Calculated maximum atomic spin moments of crystals that contain sodium

For 15 crystals that contain sodium, the table gives the maximum atomic spin moments. These are calculated values, obtained with r2SCAN in VASP. Be aware that the structures were not relaxed with the same method. The relaxation was done earlier with PBE+U. The mean atomic mass in the table is taken from the formula, not from the calculations.

```
crystal	structure	max. spin moment of an atom (μB)	mean atomic mass (u)
NaLi2Cr6O12	P-3	2.6	26
K2NaCr3F12	R-3m	2.9	27
Na3VF8	Cmcm	0.0	23
NaLa4VO8	Cmmm	1.7	54
NaVGeO5	C2/c	0.0	28
NaFe2AgO3	P2_12_12_1	3.6	42
Rb2NaFeF5	P4/mbm	3.7	38
Na3Li3NiO4	P6_3mc	1.6	19
Na5FeF8	R-3m	4.3	23
NaVFeF7	Cmcm	4.2	26
NaLiCoF4	P4_122	2.8	24
RbNaCoO2	C2/c	2.6	40
Na2V3CoO10	Pm	2.8	26
NaV4O10	C2/m	0.4	26
CsNaMnO3	Cmcm	2.7	43
```

Within this table, the maximum atomic spin moment and the mean atomic mass look unrelated. Among these crystals, 4 contain iron. Their mean maximum atomic spin moment is 4.0 μB, while the rest have a mean maximum atomic spin moment of 1.8 μB.